Point defects in crystals that contain molybdenum and their computed density of states near the Fermi level, change in volume per atom and distance to the site's neighbours

This table covers 6 point defects in crystals that contain molybdenum. The columns give density of states near the Fermi level, change in volume per atom and distance to the site's neighbours, calculated with r2SCAN+D3(BJ) using VASP.

```
crystal     crystal structure                      defect  DOS within 0.4 eV of the Fermi level (states/eV per atom)  change in volume (%)  mean distance to neighbours (Å)
W3MoTe8                    Pm                    6.25% Br                                                       0.25                −0.062                             2.80
W3MoTe6S2                  Pm                    8.33% Cl                                                       0.22                −1.057                             2.71
NbMoSe2S2               P-6m2  Cl-doped, cell of 24 atoms                                                       0.30                 0.266                             2.57
TaMoSeS3                 P3m1   I-doped, cell of 24 atoms                                                       0.22                 3.634                             2.83
NbMo3Se4S4                 Pm                      25% Sb                                                       0.24                 3.126                             2.90
NbMoSe3S                 P3m1                      25% Ta                                                       0.35                 0.057                             2.52
```

Of all entries, NbMo3Se4S4 with 25% Sb has the largest distance to the site's neighbours (2.90 Å). NbMoSe3S with 25% Ta has the smallest (2.52 Å). Crystals with a larger distance to the site's neighbours mostly have a lower density of states near the Fermi level. NbMo3Se4S4 with 25% Sb and W3MoTe6S2 with 8.33% Cl go against the tendency. The distance to the site's neighbours is larger for NbMo3Se4S4 with 25% Sb, at 2.90 Å against 2.71 Å. Its density of states near the Fermi level is still higher, at 0.24 states/eV per atom against 0.22 states/eV per atom.